**Elastic constant C11, Grüneisen parameter and lattice parameter a computed for a set of crystals of space group P4/nmm that contain antimony**

This table gives computed elastic constant C11, Grüneisen parameter and lattice parameter a for 6 crystals of space group P4/nmm that contain antimony. The calculations used PET-OMAD-S as implemented in UPET 0.3.1. The calculations do not produce the mean atomic mass. We obtain it from the formula of each crystal.

```
crystal,C11 (GPa),mean atomic mass (u),Grüneisen parameter at 300 K,a (Å)
KCdSb,49.37,91.1,1.513,4.75
YAgSb2,120.52,110.1,1.988,4.29
KZnSb,48.64,75.4,1.503,4.58
Cu2Sb,141.92,83.0,2.428,3.96
LaAuSb2,112.10,144.8,2.035,4.47
LiBeSb,108.66,45.9,1.589,4.01
```

We observe a positive trend between the Grüneisen parameter and the elastic constant C11. Exceptions may occur. Compare LaAuSb2 with YAgSb2. The Grüneisen parameter is larger for LaAuSb2 (2.035 against 1.988). The elastic constant C11 is lower for LaAuSb2 (112.10 GPa against 120.52 GPa). At 2.428, Cu2Sb shows the largest Grüneisen parameter of the set. KZnSb shows the smallest, with 1.503.